# Crystals with the zinc-blende structure, calculated minimum direct gap, lattice parameter a and density

Below are minimum direct gap, lattice parameter a and density of 8 crystals with the zinc-blende structure. We calculated them with CP2K at the PBE+D3(BJ) level. The mean atomic mass is not a calculated result. It follows from the formula.

```json
[
  {"crystal": "AgI", "minimum direct gap (eV)": 1.379, "a (Å)": 6.518, "density (g/cm³)": 5.63, "mean atomic mass (u)": 117},
  {"crystal": "CuI", "minimum direct gap (eV)": 1.191, "a (Å)": 6.044, "density (g/cm³)": 5.73, "mean atomic mass (u)": 95},
  {"crystal": "CuBr", "minimum direct gap (eV)": 0.453, "a (Å)": 5.674, "density (g/cm³)": 5.22, "mean atomic mass (u)": 72},
  {"crystal": "GaP", "minimum direct gap (eV)": 1.758, "a (Å)": 5.456, "density (g/cm³)": 4.12, "mean atomic mass (u)": 50},
  {"crystal": "BAs", "minimum direct gap (eV)": 3.324, "a (Å)": 4.777, "density (g/cm³)": 5.22, "mean atomic mass (u)": 43},
  {"crystal": "ZnO", "minimum direct gap (eV)": 0.651, "a (Å)": 4.597, "density (g/cm³)": 5.56, "mean atomic mass (u)": 41},
  {"crystal": "BP", "minimum direct gap (eV)": 3.463, "a (Å)": 4.503, "density (g/cm³)": 3.04, "mean atomic mass (u)": 21},
  {"crystal": "BN", "minimum direct gap (eV)": 8.805, "a (Å)": 3.610, "density (g/cm³)": 3.50, "mean atomic mass (u)": 12}
]
```

The density and the minimum direct gap tend to move in opposite directions. The tendency does not hold for AgI compared with CuBr. AgI has the higher density, 5.63 g/cm³ against 5.22 g/cm³. Its minimum direct gap of 1.379 eV is still larger than the 0.453 eV of CuBr. Along BN 8.805 eV, BP 3.463 eV, BAs 3.324 eV, every step down the group gives a lower value of minimum direct gap. Among the entries, 3 contain boron. Their minimum direct gap averages 5.197 eV, while the other crystals average 1.086 eV.